For 6 crystals that contain magnesium, the table gives the formation energy and net spin moment per atom that VASP yields at the MS2 level.

```
crystal   structure  formation energy (eV/atom)  net moment per atom (μB)
RbNdMgHg      F-43m                       0.173                     1.101
KNdMgHg       F-43m                       0.095                     1.105
NaNdMgHg      F-43m                      -0.080                     1.075
LiNdMgHg      F-43m                      -0.168                     1.037
MgMnTeSe       Pmm2                      -0.789                     0.000
MgVN2      P6_3/mmc                      -1.057                     0.231
```

Of all entries, KNdMgHg has the largest net spin moment per atom, at 1.105 μB, and MgMnTeSe has the smallest, at 0.000 μB. Crystals with a larger net spin moment per atom mostly have a higher formation energy as well. An exception is KNdMgHg, whose net spin moment per atom of 1.105 μB is larger than that of RbNdMgHg (1.101 μB), while its formation energy, 0.095 eV/atom, is lower than that of RbNdMgHg, 0.173 eV/atom. Stepping down the group, as in LiNdMgHg 1.037 μB, NaNdMgHg 1.075 μB, KNdMgHg 1.105 μB, RbNdMgHg 1.101 μB, gives no consistent change in the net spin moment per atom.